Table of volume per atom, minimum direct gap and density: crystals that contain oxygen

For 8 crystals that contain oxygen, the volume per atom, minimum direct gap and density were calculated with PBEsol, using Quantum ESPRESSO 7.5. The values are collected below.

| crystal | volume per atom (Å³) | minimum direct gap (eV) | density (g/cm³) |
|---|---|---|---|
| Zr2SiGeO8 (I-4) | 10.1 | 4.238 | 5.6 |
| Si3N2O3 (Cmc2_1) | 9.1 | 3.188 | 3.7 |
| Na2NbPO6 (R32) | 14.1 | 2.430 | 3.1 |
| SbO2 (Pna2_1) | 13.0 | 2.015 | 6.5 |
| Mg3Cd2O5 (Immm) | 10.9 | 1.837 | 5.7 |
| Ca4PdO6 (R-3c) | 12.5 | 1.826 | 4.4 |
| AlCuW2O8 (C2/c) | 10.4 | 1.056 | 7.8 |
| LiTa2CuO6 (R32) | 10.7 | 0.956 | 8.2 |

The highest density in the set belongs to LiTa2CuO6 at 8.2 g/cm³, the lowest to Na2NbPO6 at 3.1 g/cm³. As a tendency, the crystals with the higher densities are those with the smaller minimum direct gaps, with some exceptions. Zr2SiGeO8 and Na2NbPO6 go the other way. Although the density of Zr2SiGeO8 is higher (5.6 g/cm³ versus 3.1 g/cm³), its minimum direct gap of 4.238 eV is larger than the 2.430 eV found for Na2NbPO6. SbO2 and Ca4PdO6 also go against the trend. SbO2 has the higher density (6.5 g/cm³ against 4.4 g/cm³), yet its minimum direct gap is larger (2.015 eV against 1.826 eV). The density is almost equal for Zr2SiGeO8 (5.6 g/cm³) and Mg3Cd2O5 (5.7 g/cm³), but the minimum direct gap is 4.238 eV for the first and 1.837 eV for the second.